## Calculated values of mean nearest-neighbour distance, Poisson's ratio and estimated Vickers hardness for crystals that contain indium

I ran PET-MAD-S 1.6+D3(BJ) calculations in UPET for 11 crystals that contain indium, and the table gives the mean nearest-neighbour distance, Poisson's ratio and estimated Vickers hardness that came out of them. I did not calculate the mean atomic mass. It comes directly from the chemical formula.

```
crystal                  mean nearest-neighbour distance (Å)  Poisson's ratio  estimated Vickers hardness (GPa)  mean atomic mass (u)
InSb (wurtzite)                                       2.8154            0.304                               3.1                   118
In5SbAs4 (I-4m2)                                      2.6521            0.312                               3.5                   100
In3SbAsP (Pm)                                         2.6085            0.307                               3.7                    95
InAs (wurtzite)                                       2.6291            0.304                               4.0                    95
Al2Ga2InSb5 (Cm)                                      2.6638            0.279                               3.9                    92
In4SbAsP2 (P-4m2)                                     2.6042            0.309                               3.8                    90
In5As3P2 (Imm2)                                       2.5717            0.313                               3.9                    86
AlInSbAs (P3m1)                                       2.5462            0.299                               3.9                    85
Ga3In3Sb2As2P2 (Pmn2_1)                               2.4956            0.276                               4.7                    84
AlGa3In2P6 (C2)                                       2.3847            0.266                               6.4                    54
Al3GaIn2N6 (P31m)                                     1.9319            0.284                              14.2                    39
```

I find the highest Poisson's ratio for In5As3P2, 0.313, and the lowest for AlGa3In2P6, 0.266. A higher estimated Vickers hardness usually goes with a lower Poisson's ratio here. In5As3P2 and InSb go against this: with 3.9 GPa against 3.1 GPa, In5As3P2 has the higher estimated Vickers hardness, while its Poisson's ratio (0.313) is higher than that of InSb (0.304). The 4 crystals that contain gallium have a mean Poisson's ratio of 0.276, the others one of 0.307.